**A table of electron affinity, minimum direct gap and ionisation energy for films that contain selenium**

The table lists the electron affinity, minimum direct gap and ionisation energy of 13 films that contain selenium, which I calculated with PBEsol in GPAW. All structures come from an earlier relaxation with r2SCAN.

```
crystal           crystal structure    film  electron affinity (eV)  minimum direct gap (eV)  ionisation energy (eV)
NaLuSeS(110)                 I4_1md  11.9 Å                     2.9                    2.080                    4.94
Mg4Se3S(11-20)                P-6m2   4.5 Å                     3.4                    2.639                    6.08
BeCd4Te3Se2(010)                 Cm   6.5 Å                     3.8                    1.689                    5.52
ZnBeCdSe3(11-20)               P3m1   7.9 Å                     3.9                    1.966                    5.82
Hg2SeS(11-20)                  P3m1   4.2 Å                     3.9                    1.483                    5.40
MgCd2Te2Se(010)                  Cm  11.2 Å                     4.0                    1.630                    5.62
GeSnTeSe(11-20)                 R3m   6.3 Å                     4.1                    0.972                    4.78
ZnHgTeSe(11-20)                P3m1   6.5 Å                     4.1                    1.386                    5.52
BiAsSe(110)                    Pnma   7.0 Å                     4.2                    0.357                    4.51
Cd3TeSeS(100)                  Imm2   8.7 Å                     4.3                    1.201                    5.48
Cd3Se2S(100)                   Imm2   8.6 Å                     4.4                    1.473                    5.86
MgCd5SeS5(10-10)               P31m  18.6 Å                     4.6                    1.550                    6.12
Cd3SeS2(010)                   Imm2  18.8 Å                     4.8                    1.069                    5.84
```

The minimum direct gap and the electron affinity tend to run against each other: a larger minimum direct gap mostly comes with a smaller electron affinity. This does not hold for MgCd5SeS5(10-10) and GeSnTeSe(11-20). With 1.550 eV against 0.972 eV, MgCd5SeS5(10-10) has the larger minimum direct gap, yet its electron affinity is larger: 4.6 eV against 4.1 eV. The electron affinity ranges from 2.9 eV for NaLuSeS(110) to 4.8 eV for Cd3SeS2(010).